Minimum direct gaps of crystals that contain silicon

Using GPAW with HSE06@PBE, minimum direct gaps were calculated for 13 crystals that contain silicon. The table gives the results. Structures used here were first relaxed at the LDA level. Mean atomic masses come from the formulas, not from the calculations.

```
crystal	mean atomic mass (u)	minimum direct gap (eV)
Si2CO6 (C2)	18.24	8.636
SiO2 (P6_422)	20.03	7.821
SiC (zinc blende)	20.05	5.791
MgSiO3 (C2/c)	20.08	6.875
Si7GeC8 (P3m1)	22.83	3.917
Si3GeO8 (C2/m)	23.74	6.221
Si2GeN4 (Pm)	26.40	5.470
SiGeN2O (Cm)	28.95	5.336
Si5PbN8 (Pm)	32.83	3.115
SiGeSnO6 (P2)	35.05	4.944
SiGe (Pmma)	50.36	1.136
SiGe4 (C2/m)	63.72	1.464
RuSi (P2_13)	64.58	0.474
```

At 8.636 eV, the minimum direct gap of Si2CO6 is the largest in the set, while RuSi sits at the bottom with 0.474 eV. A higher mean atomic mass tends to come with a smaller minimum direct gap in this set.

Si2GeN4 and Si7GeC8 go against this: Si2GeN4 has the higher mean atomic mass (26.40 u against 22.83 u), yet its minimum direct gap is larger, 5.470 eV against 3.917 eV. Mean minimum direct gap: 6.639 eV for the 6 crystals that contain oxygen, 3.052 eV for all others.